### Data for crystals that contain silicon: effective hole mass and volume per atom

For each of 7 crystals that contain silicon, the table gives the effective hole mass and volume per atom as calculated with PBEsol in GPAW.

| crystal | structure | hole mass (mₑ) | volume per atom (Å³) |
|---|---|---|---|
| SiSn3O8 | R-3 | 2.2 | 10.1 |
| HfTi2SiO8 | Pmm2 | 1.9 | 11.5 |
| Si2PbN4 | Cc | 1.2 | 11.8 |
| ZrHfTiSiS8 | I-4 | 0.6 | 18.8 |
| Si7Ge | Amm2 | 0.2 | 20.4 |
| Si3Ge2 | C2/m | 0.2 | 21.2 |
| Cs4Si2As3P | Cm | 0.7 | 34.2 |

Extremes of volume per atom: maximum 34.2 Å³ (Cs4Si2As3P), minimum 10.1 Å³ (SiSn3O8). Crystals with a larger volume per atom tend to have a smaller effective hole mass. Counter to this, Cs4Si2As3P combines a larger volume per atom than Si7Ge (34.2 Å³ against 20.4 Å³) with a larger effective hole mass (0.7 mₑ against 0.2 mₑ).